### Table of computed band gap and net spin moment per atom for crystals that contain iron

The following table presents the band gap and net spin moment per atom of 8 crystals that contain iron, as calculated with HSE03 using VASP. The atomic positions and cell shapes were taken from earlier relaxations carried out with r2SCAN. The mean atomic mass given in the table is not a result of the calculations. It follows directly from the chemical formula.

```
crystal    structure  band gap (eV)  mean atomic mass (u)  net moment per atom (μB)
FeSbO2F2        C2/c           2.01                  41.3                      0.00
BaSc2FeO6        R-3           2.61                  37.9                      0.20
BaLa2FeO6        R-3           2.52                  56.7                      0.20
Sr2NbFeO6     P4/mmm           0.00                  42.0                      0.49
La2AlFeO6     P4/mmm           2.04                  45.7                      0.50
FeRuBi2O6       C2/m           0.00                  67.1                      0.60
FePdTe2        P-3m1           0.00                 104.4                      0.71
BiFeO3           R3c           2.48                  62.6                      1.00
```

The largest net spin moment per atom in the table belongs to BiFeO3, with 1.00 μB. The smallest net spin moment per atom is that of FeSbO2F2, with 0.00 μB. The table shows a tendency for the mean atomic mass to increase along with the net spin moment per atom, such that crystals with a larger net spin moment per atom mostly have a higher mean atomic mass. One deviation concerns Sr2NbFeO6 and BaLa2FeO6. The net spin moment per atom is larger for Sr2NbFeO6, at 0.49 μB against 0.20 μB, but the mean atomic mass of Sr2NbFeO6, 42.0 u, is lower than that of BaLa2FeO6, 56.7 u.